Bulk modulus, mean nearest-neighbour distance and shear modulus of crystals of space group R3m

The bulk modulus, mean nearest-neighbour distance and shear modulus of 12 crystals of space group R3m are tabulated below. I obtained them from calculations with SevenNet-l3i5, carried out in SevenNet 0.13.0. The column with the mean atomic mass comes from the formula alone. Whether all of these crystals can actually be made is not something these calculations show. Some of them exist only on paper.

| crystal | mean atomic mass (u) | bulk modulus (GPa) | mean nearest-neighbour distance (Å) | shear modulus (GPa) |
|---|---|---|---|---|
| In5SbAs3P | 95.2 | 44.90 | 2.67 | 20 |
| GdY2Fe9 | 69.8 | 99.89 | 2.60 | 30 |
| Ga5SbAs3P | 72.6 | 60.20 | 2.47 | 29 |
| ZrNbC | 65.4 | 149.92 | 2.23 | 52 |
| AlBSbAs | 58.6 | 66.89 | 2.26 | 31 |
| Ta5AlSiC3 | 99.6 | 197.15 | 2.31 | 82 |
| BaSrTi2O6 | 41.7 | 106.41 | 2.06 | 40 |
| TaVSiC | 68.0 | 190.16 | 2.21 | 63 |
| FeAsO3 | 35.8 | 68.52 | 1.87 | 18 |
| Al5SbAs3P | 51.2 | 61.91 | 2.48 | 30 |
| MgHg3Se2S2 | 106.0 | 44.96 | 2.61 | 14 |
| Si3Sn7 | 91.5 | 41.86 | 2.67 | 16 |

Sorting the table by bulk modulus puts most crystals in a similar order by shear modulus, so a higher bulk modulus usually means a higher shear modulus. One exception is FeAsO3: its bulk modulus is higher than that of Ga5SbAs3P (68.52 GPa against 60.20 GPa), yet its shear modulus is lower (18 GPa against 29 GPa).